## Computed surface energy, ionisation energy, minimum direct gap and electron affinity for a set of films that contain arsenic

The following table reports calculated surface energy, ionisation energy, minimum direct gap and electron affinity for 19 films that contain arsenic. The calculations were made with PBE, and Quantum ESPRESSO was used throughout.

| crystal | crystal structure | film | surface energy (J/m²) | ionisation energy (eV) | minimum direct gap (eV) | electron affinity (eV) |
|---|---|---|---|---|---|---|
| PbAs2O6(11-20) | P-31m | 7.5 Å | 0.583 | 7.3 | 2.903 | 4.4 |
| Al2Ga3As3P2(11-20) | R3m | 4.0 Å | 0.524 | 5.5 | 1.930 | 3.7 |
| GaIn2AsP2(100) | Imm2 | 4.2 Å | 0.446 | 5.3 | 1.858 | 3.5 |
| Al2Ga3As5(11-20) | R3m | 4.1 Å | 0.488 | 5.4 | 1.845 | 3.6 |
| GaAs(110) | zinc blende | 4.1 Å | 0.437 | 5.2 | 1.734 | 3.7 |
| Ga4SbAs2P(010) | Cm | 4.1 Å | 0.407 | 5.2 | 1.653 | 3.7 |
| Al2Ga2AsP3(11-20) | R3m | 7.9 Å | 0.744 | 5.5 | 1.606 | 4.2 |
| In5Sb2As2P(11-20) | R3m | 4.5 Å | 0.306 | 5.0 | 1.550 | 3.7 |
| In3SbAs2(100) | Imm2 | 4.5 Å | 0.323 | 5.0 | 1.527 | 3.7 |
| AlGa4As5(11-20) | R3m | 8.1 Å | 0.579 | 5.0 | 1.251 | 3.9 |
| Al2Ga3Sb2As3(100) | I-4m2 | 4.2 Å | 0.426 | 5.0 | 1.012 | 4.0 |
| Ga3In2As5(11-20) | R3m | 8.4 Å | 0.450 | 4.9 | 0.952 | 4.0 |
| AlGaInAs3(010) | Cm | 6.2 Å | 0.590 | 5.1 | 0.919 | 4.6 |
| ScAlAsP(100) | Pmn2_1 | 6.1 Å | 0.668 | 4.7 | 0.880 | 3.9 |
| In5As4P(11-20) | R3m | 8.7 Å | 0.452 | 5.0 | 0.852 | 4.1 |
| Ga5InAs6(010) | Cm | 18.6 Å | 0.546 | 4.9 | 0.535 | 4.3 |
| Al3Ga2AsP4(11-20) | R3m | 5.9 Å | 0.836 | 5.5 | 0.460 | 5.0 |
| Al2AsP(11-20) | R3m | 6.0 Å | 0.834 | 5.4 | 0.362 | 5.1 |
| GaInSbAs(100) | Pmm2 | 6.6 Å | 0.424 | 4.6 | 0.345 | 4.5 |

Of the crystals in the table, Al2AsP(11-20) has the largest electron affinity, at 5.1 eV, and GaIn2AsP2(100) the smallest, at 3.5 eV. As a rule, the minimum direct gap and the electron affinity move in opposite directions in this table, although individual crystals may depart from this. An exception is found in PbAs2O6(11-20) and In3SbAs2(100). The minimum direct gap of PbAs2O6(11-20) is larger (2.903 eV against 1.527 eV), but its electron affinity, at 4.4 eV, is larger than that of In3SbAs2(100), at 3.7 eV.